**Surface energy and mean nearest-neighbour distance in films with (001) faces that contain oxygen, calculated values**

The surface energy and mean nearest-neighbour distance shown for these 9 films with (001) faces that contain oxygen come from MACE-MPA-0 calculations run in MACE.

| crystal | crystal structure | film | surface energy (J/m²) | mean nearest-neighbour distance (Å) |
|---|---|---|---|---|
| CaMgO4(001) | P2_1/c | 5.2 Å | 0.68 | 1.741 |
| VO2(001) | P4_2/mnm | 4.2 Å | 1.39 | 1.833 |
| BaO2(001) | I4/mmm | 10.1 Å | 0.40 | 1.876 |
| MgGeO3(001) | C2/m | 6.2 Å | 0.59 | 1.908 |
| HfTiO4(001) | C2/m | 21.7 Å | 0.86 | 1.958 |
| ZrO2(001) | P2_1/c | 10.4 Å | 1.10 | 2.026 |
| SrRuO3(001) | Pnma | 5.6 Å | 1.07 | 2.041 |
| SrMgO2(001) | Pnma | 11.4 Å | 1.08 | 2.103 |
| Ba2SnO4(001) | I4/mmm | 6.7 Å | 0.52 | 2.311 |

Of the crystals listed, VO2(001) has the highest surface energy, at 1.39 J/m², and BaO2(001) the lowest, at 0.40 J/m². No clear link between the surface energy and the mean nearest-neighbour distance appears in these data.